Calculated band gaps of crystals that contain phosphorus

For 7 crystals that contain phosphorus we compute the band gaps with SOGGA, using VASP 6.6.1, and collect the results in the table below. All structures enter these calculations after a prior relaxation with r2SCAN. The formula of each crystal fixes its mean atomic mass, so this column is not a computed result.

```
crystal	mean atomic mass (u)	band gap (eV)
ZnSiAsP (I2_12_12_1)	49.8	1.00
WP2 (C2/m)	81.9	0.00
RuP3 (P-1)	48.5	0.93
MgSiAsP (I2_12_12_1)	39.6	1.08
NbNi4P2 (P4_2/mnm)	55.7	0.00
CdSiAsP (I2_12_12_1)	61.6	1.07
In3SbAsP (Pm)	95.4	0.00
```

A higher mean atomic mass tends to go with a smaller band gap in this table. Compare CdSiAsP with RuP3. The mean atomic mass of CdSiAsP is higher (61.6 u against 48.5 u), while its band gap is larger (1.07 eV against 0.93 eV). A mean band gap of 1.05 eV characterizes the 3 crystals that contain silicon, compared with 0.23 eV for the others.